## How crystals of space group P6/mmm that contain germanium compare in density and lattice parameter a

For 7 crystals of space group P6/mmm that contain germanium, the density and lattice parameter a were calculated with PET-OMat-S in UPET 0.3.1, and the table gathers the results. The mean atomic mass is not a calculated result. It follows directly from the chemical formula.

```
crystal     density (g/cm³)  mean atomic mass (u)  a (Å)
FeGe                  7.405                    64   4.97
TiCo6Ge6              8.243                    64   5.02
FeNiGe2               7.508                    65   4.99
ZrFe6Ge6              7.962                    66   5.06
ZrCo6Ge6              8.480                    68   5.05
NbCo6Ge6              8.620                    68   5.03
YMn6Ge2Sn4            7.976                    80   5.35
```

Crystals with a higher mean atomic mass tend to have a larger lattice parameter a as well. NbCo6Ge6 and ZrFe6Ge6 do not fit the pattern. The mean atomic mass of NbCo6Ge6, 68 u, is higher than that of ZrFe6Ge6, 66 u, but its lattice parameter a is smaller: 5.03 Å versus 5.06 Å. The largest lattice parameter a in the table belongs to YMn6Ge2Sn4, at 5.35 Å, and the smallest lattice parameter a to FeGe, at 4.97 Å.